Crystals of space group I-42m that contain lead: calculated lattice parameter a and density

For 14 crystals of space group I-42m that contain lead, the table gives the lattice parameter a and density. These values come from calculations with r2SCAN, carried out in GPAW. The column for mean atomic mass is determined by the formula alone, not by the calculations.

| crystal | a (Å) | mean atomic mass (u) | density (g/cm³) |
|---|---|---|---|
| CaRu2PbO6 | 5.46 | 55 | 7.62 |
| Cu2HgPbS4 | 5.65 | 83 | 6.17 |
| ZnAg2PbS4 | 5.58 | 77 | 5.41 |
| BeCdPb2As4 | 6.03 | 104 | 6.58 |
| CoCu2PbSe4 | 5.78 | 89 | 6.29 |
| ZnCu2PbS4 | 5.51 | 66 | 5.30 |
| Na2SrPbS4 | 7.37 | 59 | 3.73 |
| ZnCu2PbSe4 | 5.79 | 89 | 6.21 |
| Si7Pb | 5.62 | 50 | 3.79 |
| NaLaPb2O6 | 5.79 | 67 | 7.77 |
| Ga2CdPbAs4 | 5.91 | 95 | 6.02 |
| CaTi2PbO6 | 5.46 | 44 | 6.20 |
| ZrAl2PbO6 | 5.24 | 45 | 7.17 |
| CdCu2PbTe4 | 6.29 | 120 | 6.41 |

The largest lattice parameter a in the table belongs to Na2SrPbS4, at 7.37 Å, and the smallest to ZrAl2PbO6, at 5.24 Å. The mean atomic mass and the lattice parameter a tend to move together. A higher mean atomic mass usually comes with a larger lattice parameter a, but not in every case. The tendency does not always hold. For CoCu2PbSe4 the mean atomic mass is 89 u, for Na2SrPbS4 it is 59 u. The lattice parameter a of CoCu2PbSe4 is 5.78 Å, which is smaller than the 7.37 Å of Na2SrPbS4. If we separate out the 4 crystals that contain oxygen, their mean lattice parameter a is 5.49 Å, against 5.95 Å for the rest.